We calculated ionisation energy, minimum direct gap and surface energy for 10 films with (11-20) faces. All values come from PBEsol calculations carried out in GPAW.

```
crystal          crystal structure    film  ionisation energy (eV)  minimum direct gap (eV)  surface energy (J/m²)
Al2O3(11-20)                   R3m   4.5 Å                     6.4                     3.10                  1.624
MgZnSe2(11-20)                 R3m   4.1 Å                     6.1                     2.73                  0.376
MgCdSe2(11-20)                P3m1   4.3 Å                     6.1                     2.53                  0.350
In3Sb2As(11-20)               P3m1   4.5 Å                     4.9                     1.42                  0.387
CdSnO3(11-20)                  R-3  11.0 Å                     6.9                     1.13                  1.218
HgSe(11-20)               wurtzite   6.5 Å                     5.5                     1.10                  0.191
BaTiSe3(11-20)                P3m1   9.0 Å                     4.0                     0.91                  0.061
HfSiC2(11-20)                  R3m   8.2 Å                     3.8                     0.83                  1.647
K4ZnAs2(11-20)                R-3m  11.4 Å                     2.8                     0.56                  0.301
PbHCl(11-20)              P6_3/mmc   5.9 Å                     4.2                     0.51                  0.212
```

The minimum direct gap ranges from 0.51 eV for PbHCl(11-20) to 3.10 eV for Al2O3(11-20). There is a general tendency for a higher ionisation energy to go with a larger minimum direct gap. A departure from this pattern is seen for CdSnO3(11-20) and MgZnSe2(11-20). Their ionisation energies are 6.9 eV and 6.1 eV, so CdSnO3(11-20) has the higher ionisation energy, but the minimum direct gaps are 1.13 eV and 2.73 eV, so the minimum direct gap of CdSnO3(11-20) is smaller.